### Computed volume per atom and minimum direct gap for crystals of space group C2/m

We calculated the volume per atom and minimum direct gap of 19 crystals of space group C2/m with PBE in Quantum ESPRESSO 7.5, and the results are listed below. The mean atomic mass is included for reference and follows from the formula alone.

| crystal | mean atomic mass (u) | volume per atom (Å³) | minimum direct gap (eV) |
|---|---|---|---|
| Sr2HfPbO6 | 66 | 14.6 | 2.034 |
| YScSi2O7 | 27 | 12.4 | 4.576 |
| HfSi3O8 | 33 | 9.1 | 3.499 |
| HfO2 | 70 | 14.8 | 5.220 |
| MgSnO3 | 38 | 12.3 | 2.017 |
| Mg4HfSiO8 | 31 | 11.0 | 3.456 |
| Si3CO8 | 19 | 8.0 | 3.293 |
| Li3SbAs2O6 | 32 | 12.1 | 0.698 |
| Y4AlN5 | 45 | 13.6 | 1.074 |
| Sc2S3 | 37 | 21.4 | 1.545 |
| Sc2AlInN4 | 36 | 11.1 | 1.851 |
| Y2Si2O7 | 31 | 13.3 | 4.896 |
| TaAlO4 | 45 | 12.0 | 4.502 |
| Pb4TeS3 | 132 | 29.0 | 0.609 |
| CdPb5Te6 | 160 | 34.2 | 0.946 |
| Sc4AlN5 | 28 | 10.9 | 1.346 |
| LaScCu2O4 | 47 | 15.6 | 2.375 |
| Sc2AlGaN4 | 30 | 10.3 | 1.674 |
| ZrO2 | 41 | 15.1 | 4.585 |

If you sort the crystals by volume per atom, the mean atomic mass generally climbs along with it, if not at every single step. YScSi2O7 goes against this: its volume per atom is larger than that of HfSi3O8 (12.4 Å³ against 9.1 Å³), yet its mean atomic mass is lower (27 u against 33 u). The 3 crystals that contain lead have a mean volume per atom of 25.9 Å³. The others average 12.7 Å³.